Calculated Debye temperature and formation energy of crystals that contain tantalum

The table below gives the Debye temperature and formation energy of 11 crystals that contain tantalum, as calculated with PET-OMAD-S in UPET 0.3.1. Calculations of this kind do not show whether all of these crystals can be made, and some of them exist only on paper.

| crystal | structure | elastic Debye temperature (K) | formation energy (eV/atom) |
|---|---|---|---|
| TaWMo2 | Heusler | 337 | -0.12 |
| Ta2Pd5Ir5 | P2/m | 371 | -0.29 |
| TiTaSi2 | P-6m2 | 409 | -0.47 |
| HfTaMoC3 | Imm2 | 488 | -0.56 |
| Ta6AlSnC4 | P-6m2 | 369 | -0.57 |
| TaNbVC3 | I4mm | 626 | -0.58 |
| TaSi2 | P6_422 | 505 | -0.58 |
| HfTaSi4 | F222 | 476 | -0.59 |
| TaP | WC type | 418 | -1.01 |
| Hf2TaC2N | P-3m1 | 515 | -1.29 |
| TaNbVN3 | Amm2 | 687 | -1.33 |

The highest Debye temperature in the table belongs to TaNbVN3 (687 K). The lowest is that of TaWMo2 (337 K). Taken as a whole, the table shows a lower formation energy for crystals whose Debye temperature is higher. Compare TaNbVC3 and TaP: the Debye temperature is higher for TaNbVC3 (626 K against 418 K), whereas the formation energy of TaNbVC3 is higher (-0.58 eV/atom against -1.01 eV/atom). This does not follow the tendency. With respect to Debye temperature, TaSi2 and Hf2TaC2N are almost alike, at 505 K and 515 K. With respect to formation energy, they are not: -0.58 eV/atom against -1.29 eV/atom.